Calculated values of the ionisation energy, mean nearest-neighbour distance, band gap and electron affinity are reported here for 11 films that contain potassium. All calculations used r2SCAN as implemented in VASP.

| crystal | crystal structure | film | ionisation energy (eV) | mean nearest-neighbour distance (Å) | band gap (eV) | electron affinity (eV) |
|---|---|---|---|---|---|---|
| K2PtBr6(111) | Fm-3m | 5.8 Å | 6.57 | 2.69 | 1.82 | 4.7 |
| KSbS2(001) | C2/c | 14.6 Å | 4.87 | 2.61 | 1.59 | 3.3 |
| KNO3(11-20) | R3m | 8.3 Å | 6.41 | 1.56 | 3.59 | 2.8 |
| KAgBr2(10-10) | P-3m1 | 3.7 Å | 5.56 | 2.90 | 2.86 | 2.7 |
| KZnP(11-20) | P6_3/mmc | 6.1 Å | 4.07 | 2.56 | 1.43 | 2.6 |
| K5Br2Cl3(100) | C2/m | 13.3 Å | 6.58 | 3.07 | 4.46 | 2.1 |
| KYS2(11-20) | R-3m | 8.1 Å | 4.90 | 2.76 | 2.91 | 2.0 |
| KBiS2(11-20) | R-3m | 4.2 Å | 4.65 | 2.68 | 2.72 | 1.9 |
| KHgS(001) | C2/m | 7.1 Å | 3.22 | 2.83 | 1.43 | 1.8 |
| K2S(111) | antifluorite | 8.6 Å | 3.33 | 3.20 | 2.51 | 0.8 |
| KClO3(11-20) | R3m | 8.6 Å | 6.78 | 1.75 | 5.93 | 0.8 |

Of all entries, the ionisation energy is highest for KClO3(11-20), at 6.78 eV, and lowest for KHgS(001), at 3.22 eV. The table shows a tendency for band gap and ionisation energy to increase together: where the band gap is larger, the ionisation energy is mostly higher. The tendency does not hold for KYS2(11-20) and K2PtBr6(111). Although KYS2(11-20) has a larger band gap (2.91 eV, against 1.82 eV for K2PtBr6(111)), its ionisation energy of 4.90 eV is lower than the 6.57 eV of K2PtBr6(111). Separating the table into the 5 crystals that contain sulfur and the rest gives mean values of ionisation energy of 4.19 eV and 6.00 eV, respectively.